# Calculated effective hole mass, formation energy and minimum direct gap of crystals that contain tellurium

The calculations covered 10 crystals that contain tellurium. They were done in VASP with PBEsol. The table records the effective hole mass, formation energy and minimum direct gap for each.

| crystal | structure | hole mass (mₑ) | formation energy (eV/atom) | minimum direct gap (eV) |
|---|---|---|---|---|
| Ca5Te4O | I4/mmm | 0.323 | -1.734 | 1.05 |
| Cs2TeCl6 | Fm-3m | 2.101 | -1.388 | 2.79 |
| SnTeO4 | Pnma | 1.740 | -0.956 | 1.53 |
| Mg4Te3Se | P3m1 | 0.498 | -0.907 | 1.93 |
| Be7HgTe2S6 | P3m1 | 0.337 | -0.674 | 0.68 |
| NaLiHgTe2 | P-4m2 | 0.171 | -0.514 | 0.33 |
| Cd2TeSe | P-4m2 | 0.121 | -0.455 | 0.40 |
| Zn2AlAgTe4 | I-42m | 0.215 | -0.344 | 1.06 |
| Cd5HgTe6 | Cm | 0.089 | -0.337 | 0.37 |
| AlGa3Ag4Te8 | C2 | 0.117 | -0.242 | 0.42 |

The formation energy was highest for AlGa3Ag4Te8 (-0.242 eV/atom) and lowest for Ca5Te4O (-1.734 eV/atom). We saw a tendency in the table. Where the formation energy was higher, the effective hole mass was mostly smaller. SnTeO4 went against this. Its formation energy was higher than that of Ca5Te4O (-0.956 eV/atom against -1.734 eV/atom). Yet its effective hole mass was larger: 1.740 mₑ against 0.323 mₑ.